The following table presents calculated values of the density and Young's modulus for 13 crystals of space group Pmmn. The calculations were performed in UPET with PET-OMat-S.

| crystal | density (g/cm³) | Young's modulus (GPa) |
|---|---|---|
| ZrTiC2 | 5.8 | 377 |
| ScInN2 | 6.3 | 254 |
| SrLaPd4Ge4 | 7.8 | 81 |
| WMoSi4 | 8.0 | 382 |
| MnFeCoNi | 8.3 | 142 |
| VNi3 | 8.4 | 233 |
| TiTaSiGe | 8.6 | 147 |
| VNi4Mo | 8.9 | 246 |
| Co3Ag | 9.3 | 126 |
| ZrHfNbCN2 | 9.4 | 370 |
| TaVNi4 | 10.4 | 179 |
| WSiGe | 10.8 | 329 |
| NiIr | 16.3 | 329 |

Among these crystals, the Young's modulus is highest for WMoSi4 (382 GPa) and lowest for SrLaPd4Ge4 (81 GPa). There is no evident relation in this table between the Young's modulus of a crystal and its density. These results do not indicate whether all of the crystals can be made. Some of them remain purely theoretical.